Crystals of space group P3m1: computed Debye temperature and elastic constant C33

This table holds 11 crystals of space group P3m1. Its columns give the Debye temperature and elastic constant C33. All values came from PBE calculations in VASP.

\begin{tabular}{lrr}
\hline
crystal & elastic Debye temperature (K) & C33 (GPa) \\
\hline
ScAlAs2 & 233 & 91.7 \\
Mg6TeSe5 & 235 & 66.2 \\
Si4GeSn & 426 & 154.8 \\
GaAlAs2 & 346 & 140.4 \\
ZnCdTe2 & 179 & 76.1 \\
Mg5HgTe4Se2 & 184 & 58.5 \\
Al3BiSbP & 272 & 107.2 \\
Zn2Cd2SeS3 & 252 & 105.9 \\
InBPN & 524 & 348.4 \\
ZnCd2TeSe2 & 193 & 77.2 \\
Al3P2N & 563 & 226.2 \\
\hline
\end{tabular}

A higher Debye temperature generally went with a higher elastic constant C33. This was a tendency, not a strict rule. The tendency failed for Mg6TeSe5 and ZnCd2TeSe2. Mg6TeSe5 had a higher Debye temperature (235 K against 193 K). But its elastic constant C33 of 66.2 GPa was lower than the 77.2 GPa of ZnCd2TeSe2.

A calculation of this kind says nothing on whether a crystal can be made. Some of these are known only on paper.